# Calculated minimum optical phonon frequency and Young's modulus for a set of crystals that contain niobium

The following table summarizes calculated minimum optical phonon frequency and Young's modulus for 15 crystals that contain niobium. The calculations employed PET-MAD-S 1.6 as implemented in UPET.

| crystal | structure | min. optical phonon at Γ (cm⁻¹) | Young's modulus (GPa) |
|---|---|---|---|
| TaNbC2 | Cm | 63.5 | 331.74 |
| Ti2TaNbN4 | P2/m | -226.6 | 328.59 |
| Ti2NbRu4W | Pmmm | -29.4 | 191.46 |
| TaNb6P7 | R-3m | 42.7 | 151.18 |
| Nb3CN2 | C2/m | -89.0 | 323.38 |
| Zr7Nb2 | P-6m2 | 55.4 | 103.96 |
| Zr2Nb2CN3 | R-3m | 106.5 | 338.61 |
| TaNbAsN | Cm | 125.7 | 351.30 |
| HfNbCN | P4/mmm | 135.4 | 371.54 |
| NbMo3N4 | P-3m1 | 70.8 | 442.11 |
| NbMo2N3 | P6_3/mmc | 89.0 | 453.56 |
| Hf2Nb3N5 | R-3m | 78.3 | 274.55 |
| NbWSiC | P3m1 | 166.0 | 351.75 |
| NbV3C2N2 | Pmm2 | 228.9 | 501.77 |
| Nb2MoCN2 | P3m1 | 160.9 | 463.61 |

The Young's modulus ranges from 103.96 GPa for Zr7Nb2 to 501.77 GPa for NbV3C2N2. With some exceptions, the crystals with a higher Young's modulus also show a higher minimum optical phonon frequency. A counterexample is given by Ti2TaNbN4 and Zr7Nb2. With a Young's modulus of 328.59 GPa, Ti2TaNbN4 exceeds Zr7Nb2 (103.96 GPa) in this respect, but its minimum optical phonon frequency, -226.6 cm⁻¹, is lower than the 55.4 cm⁻¹ found for Zr7Nb2. Crystals that contain nitrogen, 10 in number, show a mean Young's modulus of 384.90 GPa, whereas the others show a mean of 226.02 GPa.

Imaginary phonon frequencies are listed in the table as negative values. A structure that exhibits them cannot be regarded as stable in its present form. These results do not show that every crystal considered can be synthesised. Several of the structures are hypothetical.